This table lists the defect formation energy and gap between filled and empty levels of 8 point defects in crystals that contain germanium, which I calculated with PBEsol in ABINIT.

| crystal | crystal structure | defect | defect formation energy (eV) | gap between filled and empty levels (eV) |
|---|---|---|---|---|
| Co4Si3Ge | R3 | Ge-on-Co antisite (next to 6 Co, 1 Ge and 6 Si), cell of 32 atoms | 4.382 | 0.0 |
| Ge3Sn3N8 | R3 | Ge interstitial, cell of 29 atoms | 2.749 | 0.1 |
| Si5GeN8 | Pm | Li interstitial, cell of 29 atoms | 1.740 | 0.0 |
| Ga4GeO8 | C2/m | H interstitial, cell of 27 atoms | 1.087 | 0.0 |
| SiGeN2O | P2_1 | Li interstitial, cell of 31 atoms | 0.406 | 0.0 |
| HfSi4GeN8 | I-4 | O interstitial, cell of 29 atoms | −0.114 | 2.5 |
| SiGeSn2O8 | Immm | Si-on-Sn antisite, cell of 24 atoms | −2.248 | 1.2 |
| Si3Ge3N8 | P-6 | Si-on-Ge antisite, cell of 28 atoms | −2.546 | 3.2 |

The gap between filled and empty levels and the defect formation energy tend to run against each other: where the gap between filled and empty levels is larger, the defect formation energy is mostly lower. Against this tendency, the defect formation energy of the Ge interstitial in Ge3Sn3N8 (2.749 eV) is higher than that of the Li interstitial in SiGeN2O (0.406 eV), although the Ge interstitial in Ge3Sn3N8 has a larger gap between filled and empty levels (0.1 eV against 0.0 eV). I treat every defect as neutral, and the energies are given for exchange of atoms with the pure elements.